Consider the 16 crystals of space group R3m that contain phosphorus in the table below, whose lattice thermal conductivity at 300 K and transverse speed of sound have been obtained from PBEsol calculations run in the unnamed code.

| crystal | lattice thermal conductivity at 300 K (W/(m K)) | transverse speed of sound (km/s) |
|---|---|---|
| In7Sb2As4P | 8.4 | 2.1 |
| In5SbAs3P | 9.8 | 2.1 |
| In4SbAs2P | 10.1 | 2.1 |
| Ga5Sb3P2 | 15.0 | 2.7 |
| Ga3In2As2P3 | 16.6 | 2.8 |
| AlIn4As2P3 | 16.8 | 2.6 |
| Ga5SbAsP3 | 18.2 | 2.9 |
| Al3In2As2P3 | 18.7 | 3.0 |
| Ga5SbAs3P | 18.9 | 2.7 |
| Ga4SbAs2P | 19.3 | 2.7 |
| Al5Sb3P2 | 20.3 | 3.0 |
| In5As3P2 | 23.1 | 2.3 |
| GaIn6P7 | 33.9 | 2.7 |
| AlGa4P5 | 53.6 | 3.7 |
| B7Sb2As2P3 | 152.2 | 5.0 |
| B5SbAs3P | 232.4 | 4.8 |

- The lattice thermal conductivity at 300 K and the transverse speed of sound tend to rise together: where the lattice thermal conductivity at 300 K is higher, the transverse speed of sound is usually higher too.
- A case that runs against it is In5As3P2, whose lattice thermal conductivity at 300 K of 23.1 W/(m K) exceeds the 16.6 W/(m K) of Ga3In2As2P3, while its transverse speed of sound of 2.3 km/s is lower than the value for Ga3In2As2P3, 2.8 km/s.
- Among the crystals, 8 contain indium. Their mean transverse speed of sound is 2.5 km/s, against 3.4 km/s for the others.

It should be kept in mind that such calculations cannot tell us whether every one of these crystals can be made. Some are known only on paper.